Listed below are 17 crystals of three elements with their density and maximum zone-centre phonon frequency without LO shift, as obtained from MACE-MPA-0+D3(BJ) calculations in MACE 0.3.16. The mean atomic mass is not a calculated result. It follows from the chemical formula.

```
crystal,density (g/cm³),mean atomic mass (u),"max. phonon at Γ, no LO shift (cm⁻¹)"
Mg2ZnCl6 (C2/m),2.8,36,309.49
KLiSe2 (P6_3/mmc),3.4,51,225.78
Al4SbAs3 (P-43m),3.9,57,338.46
Zr3Si3N8 (Pm),4.1,34,792.43
ZrTiO4 (I-4m2),4.3,34,615.34
Ba2SI2 (Ibam),4.3,112,254.28
YAl3O6 (R3),4.6,27,759.29
MgZnTe2 (P-4m2),4.6,86,265.69
Zn2AsI (P3m1),5.0,83,238.28
Y2Sc3N5 (C2/m),5.0,38,571.30
MgSn3O4 (P4mm),5.2,56,612.62
GeSnSe4 (P-42_1m),5.6,85,186.55
AlBiSb2 (P-4m2),5.7,120,291.07
BaTiO3 (P4mm),5.9,47,520.70
InAuSe2 (P-4m2),7.1,117,185.31
Bi2Te2S (R3m),7.6,141,214.73
WTeSe (P6_3mc),9.6,130,264.51
```

Across the table, the maximum zone-centre phonon frequency without LO shift ranges from 185.31 cm⁻¹ for InAuSe2 to 792.43 cm⁻¹ for Zr3Si3N8. Where the mean atomic mass is higher, the maximum zone-centre phonon frequency without LO shift is mostly lower.

An exception is AlBiSb2: its mean atomic mass is higher than that of KLiSe2 (120 u against 51 u), but its maximum zone-centre phonon frequency without LO shift is higher (291.07 cm⁻¹ against 225.78 cm⁻¹). For Al4SbAs3 and MgSn3O4, the mean atomic mass is 57 u and 56 u respectively, nearly the same, whereas the maximum zone-centre phonon frequency without LO shift is 338.46 cm⁻¹ and 612.62 cm⁻¹. The 4 crystals that contain oxygen have a mean maximum zone-centre phonon frequency without LO shift of 626.99 cm⁻¹, the remaining ones a mean of 318.30 cm⁻¹.